Crystals that contain lead: volume per atom and density

We calculated the volume per atom and density of 12 crystals that contain lead with PBEsol in VASP 6.6.1, and the results are listed below. The mean atomic mass is fixed by the formula, so it is not a calculated result like the rest.

```
crystal	structure	volume per atom (Å³)	mean atomic mass (u)	density (g/cm³)
Be2Ge2Pb	P4/nmm	16.753	74.10	7.345
CdSn2Pb3S6	Cmmm	24.130	96.98	6.674
ScPbO3	cubic perovskite	13.715	60.03	7.268
CrPbO4	Cmmm	11.719	53.87	7.633
CaTi2PbO6	R3m	11.913	43.90	6.120
Mg2In2HgPb	Pm	24.012	114.34	7.907
Cd2PbSe3	I-4m2	31.515	111.49	5.874
HgSnPbS3	P3m1	23.149	103.78	7.444
TiVCu3Pb3	P4mm	17.956	113.88	10.531
Si4Ge4SnPb3	P1	26.050	95.26	6.073
PbS2	I4/mcm	22.910	90.44	6.555
GePb4Te5	R-3m	31.787	153.94	8.042
```

No crystal here goes above the volume per atom of GePb4Te5, which is 31.787 Å³, or below that of CrPbO4, which is 11.719 Å³. If you sort the crystals by mean atomic mass, the volume per atom generally climbs along with it, if not at every single step. Not all crystals follow this pattern. The mean atomic mass is higher for TiVCu3Pb3 (113.88 u) than for Si4Ge4SnPb3 (95.26 u), whereas the volume per atom of TiVCu3Pb3 (17.956 Å³) is smaller than that of Si4Ge4SnPb3 (26.050 Å³). Comparing Mg2In2HgPb with Cd2PbSe3 gives a further exception. Although Mg2In2HgPb has the higher mean atomic mass of the two (114.34 u versus 111.49 u), its volume per atom is smaller: 24.012 Å³ for Mg2In2HgPb and 31.515 Å³ for Cd2PbSe3. The 3 crystals that contain oxygen have a mean volume per atom of 12.449 Å³. The others average 24.251 Å³.